**Computed densities of states near the Fermi level, crystals of space group C222**

Here we list 6 crystals of space group C222 together with their densities of states near the Fermi level. The values are results of r2SCAN calculations that we run in GPAW 26.7.0. We take the structures from an earlier relaxation with PBE. The mean atomic mass is not a calculated result. It follows from the formula.

| crystal | mean atomic mass (u) | DOS within 0.2 eV of the Fermi level (states/eV per atom) |
|---|---|---|
| Ta2WGe6 | 109.1 | 0.271 |
| Nb2WGe6 | 89.5 | 0.299 |
| Ta2NbGe6 | 99.0 | 0.369 |
| NbMo2Ge6 | 80.1 | 0.376 |
| Hf2CoNi3Si4 | 70.4 | 0.413 |
| V2WGe6 | 80.2 | 0.462 |

As a rule, where the density of states near the Fermi level is higher, the mean atomic mass is lower. Compare Ta2NbGe6 with Nb2WGe6: Ta2NbGe6 has the higher density of states near the Fermi level, 0.369 states/eV per atom against 0.299 states/eV per atom, while its mean atomic mass of 99.0 u is higher than the 89.5 u of Nb2WGe6.